The distance to the site's neighbours and change in volume per atom of point defects in crystals that contain nickel

Calculations with LAK in VASP give the distance to the site's neighbours and change in volume per atom of the 10 point defects in crystals that contain nickel listed below.

| crystal | crystal structure | defect | mean distance to neighbours (Å) | change in volume (%) |
|---|---|---|---|---|
| Ni3W2Si | P6_3/mmc | 25% Nb | 2.8266 | 2.4 |
| Al6NiRu | P-6m2 | Ag-doped, cell of 32 atoms | 2.7274 | 1.5 |
| Ta2Ni | I4/mcm | 25% Co | 2.6071 | -0.1 |
| NiSi2 | fluorite | 12.5% Bi | 2.6056 | 13.3 |
| FeNiAs4 | R-3m | Ru-doped, cell of 24 atoms | 2.5775 | 1.5 |
| Ni7Si4 | P-6m2 | 25% Ga | 2.5220 | 3.0 |
| NiPt4Si5 | P3m1 | 20% Al | 2.5208 | 0.4 |
| CoNiSiGe | Pmm2 | 12.5% Cu | 2.4837 | 1.2 |
| CoNi3Si8 | Pm-3m | Ru-doped, cell of 48 atoms | 2.4093 | 1.0 |
| Co3NiSi8 | Pm-3m | 12.5% As | 2.3604 | 2.7 |

The change in volume per atom does not follow the distance to the site's neighbours in any clear way within this set. With almost equal distances to the site's neighbours (2.6071 Å and 2.6056 Å), Ta2Ni with 25% Co and NiSi2 with 12.5% Bi still differ clearly in change in volume per atom, at -0.1 % and 13.3 %.